# Point defects in crystals that contain silicon compared by density of states near the Fermi level, distance to the site's neighbours and change in volume per atom

For 12 point defects in crystals that contain silicon, density of states near the Fermi level, distance to the site's neighbours and change in volume per atom were computed using PBE in GPAW, and the results are collected below.

```
crystal   crystal structure                                                             defect  DOS within 0.4 eV of the Fermi level (states/eV per atom)  mean distance to neighbours (Å)  change in volume (%)
ZrSi                   Pnma                 6.25% Nb, −0.75% biaxial strain in the (010) plane                                                      0.326                             2.74                 -0.53
Si2GeC                P-4m2                                                           6.25% Ga                                                      0.164                             2.14                 -0.46
Al6SiGe               P-6m2                                                           16.7% Zn                                                      0.400                             2.84                 -0.44
Si3Ge5C4                 Pm                                                             10% Ga                                                      0.076                             2.08                 -0.26
Si6GeC                 P3m1                                         As-doped, cell of 32 atoms                                                      0.136                             2.40                  0.14
Co2NiSi6              P-3m1                                         Ga-doped, cell of 36 atoms                                                      0.284                             2.41                  0.84
Si4GeC3                Cmm2  Sb-doped, −3% biaxial strain in the (110) plane, cell of 32 atoms                                                      0.100                             2.35                  0.84
Ti4Si3Ge               P2/m                    16.7% Al, −1% biaxial strain in the (001) plane                                                      0.643                             2.79                  1.09
Co3NiSi8               Pmmm                                         Cu-doped, cell of 24 atoms                                                      0.214                             2.40                  1.33
FeCoSi4                R-3m                                         Al-doped, cell of 24 atoms                                                      0.439                             2.53                  3.23
SiGe2C                 Pmm2                                         Al-doped, cell of 32 atoms                                                      0.180                             2.46                  4.99
Si6SnC                  R3m                                         Sb-doped, cell of 32 atoms                                                      0.127                             2.73                  5.09
```

Of all entries, Ti4Si3Ge with 16.7% Al has the highest density of states near the Fermi level (0.643 states/eV per atom) and Si3Ge5C4 with 10% Ga the lowest (0.076 states/eV per atom). Crystals with a larger distance to the site's neighbours mostly have a higher density of states near the Fermi level as well, though not in every case. Sb-doped Si6SnC and Cu-doped Co3NiSi8 go against this: Sb-doped Si6SnC has the larger distance to the site's neighbours (2.73 Å against 2.40 Å), yet its density of states near the Fermi level is lower, 0.127 states/eV per atom against 0.214 states/eV per atom. The 6 crystals that contain carbon have a mean density of states near the Fermi level of 0.131 states/eV per atom. The others average 0.384 states/eV per atom.